The table lists elastic constant C44, volume per atom, density of states near the Fermi level and Debye temperature for 10 crystals of three elements. All values are calculated with LDA in CP2K.

| crystal | C44 (GPa) | volume per atom (Å³) | DOS within 0.2 eV of the Fermi level (states/eV per atom) | elastic Debye temperature (K) |
|---|---|---|---|---|
| LaAlGa (P-6m2) | 61.56 | 23.2 | 0.608 | 362.3 |
| InBP2 (P-4m2) | 53.43 | 17.2 | 0.083 | 428.5 |
| KBiO3 (cubic perovskite) | 51.47 | 14.8 | 0.414 | 442.1 |
| ZnNiSn2 (P-3m1) | 50.19 | 18.1 | 0.370 | 285.9 |
| Ga4Sb3P (P-43m) | 46.50 | 25.6 | 0.019 | 292.7 |
| Cd2SeS (R-3m) | 42.11 | 20.7 | 0.273 | 280.6 |
| InBSb2 (P-4m2) | 40.86 | 24.8 | 0.094 | 259.1 |
| Ga3SbP2 (P3m1) | 39.42 | 22.3 | 0.034 | 345.3 |
| GeBi2Se4 (R-3m) | 24.92 | 24.3 | 0.389 | 177.2 |
| AlIn2Bi3 (P3m1) | 17.49 | 34.6 | 0.047 | 168.9 |

- On the whole, the higher the elastic constant C44, the higher the Debye temperature.
- LaAlGa and KBiO3 go against this. LaAlGa has the higher elastic constant C44 (61.56 GPa against 51.47 GPa) but a lower Debye temperature (362.3 K against 442.1 K).
- Likewise, ZnNiSn2 has a higher elastic constant C44 than Ga3SbP2 (50.19 GPa against 39.42 GPa) but a lower Debye temperature (285.9 K against 345.3 K).
- Mean elastic constant C44: 31.29 GPa for the 3 crystals that contain bismuth, 47.72 GPa for the rest.
- LaAlGa has the highest elastic constant C44 (61.56 GPa), and AlIn2Bi3 has the lowest elastic constant C44 (17.49 GPa).